For 9 crystals that contain potassium, the table gives the density and elastic constant C11 obtained from SevenNet-0+D3(BJ) calculations in SevenNet 0.13.0.

```
crystal           structure  density (g/cm³)  C11 (GPa)
KTaO3      cubic perovskite              6.9        418
K2PdF6                Fm-3m              3.5         37
K3NaTe2O8             P-3m1              3.5         52
KTaO2              P6_3/mmc              8.0        297
KNa4LiSb2              R-3m              2.8         37
KLiNb2O6                 R3              4.3        135
K2CaH2I2             P4/mmm              2.8         33
KLiTaNbS6                R3              3.9         55
K2CaH2Br2            P4/mmm              2.4         41
```

In general, a higher elastic constant C11 goes with a higher density in this table. An exception is K2CaH2Br2 against K2PdF6: K2CaH2Br2 has the higher elastic constant C11 of the two (41 GPa against 37 GPa), yet its density of 2.4 g/cm³ is lower than that of K2PdF6 (3.5 g/cm³).